## Crystals of space group R-3c that contain oxygen: computed band gaps

The band gaps of 12 crystals of space group R-3c that contain oxygen, calculated at the r2SCAN level with the unnamed plane-wave code, are listed in the table. All calculations were carried out on structures previously relaxed with PBEsol. The mean atomic mass is not a calculated result but follows directly from the chemical formula.

```
crystal  mean atomic mass (u)  band gap (eV)
YAlO3                      33           5.73
ScAlO3                     24           4.52
YScO3                      36           4.06
LiTaO3                     47           3.79
Cr2O3                      30           2.59
NiCO3                      24           2.52
WO3                        58           1.16
LaCoO3                     49           0.53
Mn2O3                      32           0.00
Ni2O3                      33           0.00
FeCO3                      23           0.00
ScTiO3                     28           0.00
```

Within this table, the mean atomic mass shows no systematic dependence on the band gap.